The bulk modulus, minimum optical phonon frequency and transverse speed of sound given below for 16 crystals that contain phosphorus were obtained from PBEsol calculations performed with the unnamed code.

```
crystal               bulk modulus (GPa)  min. optical phonon at Γ (cm⁻¹)  transverse speed of sound (km/s)
AlIn5As2P4 (P3m1)                   58.7                             26.5                               2.5
RbPF6 (R-3)                         13.1                             26.6                               1.4
In5Sb2P3 (Imm2)                     54.7                             32.7                               2.2
Ga4SbAs2P (R3m)                     65.8                             40.6                               2.7
In3As2P (Cmc2_1)                    58.1                             41.5                               2.3
GaIn4As2P3 (Imm2)                   64.3                             43.5                               2.5
SrCdSn2P4 (I-4)                     46.5                             46.4                               1.5
CdSnAsP (I2_12_12_1)                59.2                             47.2                               2.2
Ga3AsPN (P3m1)                      90.7                             58.1                               3.0
ScPSe2S2 (C2)                       27.6                             58.4                               2.1
SrCaCd4P4 (C2/m)                    61.8                             59.0                               2.7
Al2Ga4AsP5 (Pmm2)                   82.9                             61.0                               3.6
AlGa2In2P5 (Cm)                     77.1                             61.1                               3.2
AlInAsP (Pmm2)                      69.9                             76.8                               2.9
Al7AsP6 (Cm)                        84.7                             84.8                               4.2
VWPC (R3m)                         242.6                            201.4                               3.4
```

Across the table, the minimum optical phonon frequency is highest for VWPC (201.4 cm⁻¹) and lowest for AlIn5As2P4 (26.5 cm⁻¹). In most cases, a crystal whose minimum optical phonon frequency is higher also has a transverse speed of sound that is higher. ScPSe2S2 and Ga4SbAs2P provide a counterexample. The minimum optical phonon frequency of ScPSe2S2 is higher (58.4 cm⁻¹ against 40.6 cm⁻¹), but the transverse speed of sound of ScPSe2S2 is lower (2.1 km/s against 2.7 km/s).